For 9 crystals of four elements, the table gives the Young's modulus, elastic constant C12 and transverse speed of sound as calculated with PBEsol in VASP.

| crystal | structure | Young's modulus (GPa) | C12 (GPa) | transverse speed of sound (km/s) |
|---|---|---|---|---|
| Al2InCuO4 | P-6m2 | 218.3 | 85.68 | 3.88 |
| HfZn2SnO6 | R3 | 207.0 | 148.30 | 3.21 |
| TiTaCuRu | P4mm | 198.4 | 142.18 | 2.56 |
| BaCa3Sb2O | I4mm | 65.1 | 30.33 | 2.43 |
| MgZn2HgS4 | P3m1 | 59.2 | 51.06 | 2.17 |
| Sn2Pb3Se3S2 | R3m | 79.5 | 28.71 | 2.08 |
| Zn2HgTe2Se | I-4m2 | 54.3 | 27.53 | 1.77 |
| HfCu2HgS4 | I-42m | 44.1 | 72.44 | 1.57 |
| NaLiHgTe2 | P-4m2 | 30.4 | 15.54 | 1.46 |

On the whole, the elastic constant C12 is higher where the transverse speed of sound is higher. The tendency does not hold for BaCa3Sb2O and HfCu2HgS4: BaCa3Sb2O has the higher transverse speed of sound, 2.43 km/s against 1.57 km/s, but a lower elastic constant C12, 30.33 GPa against 72.44 GPa.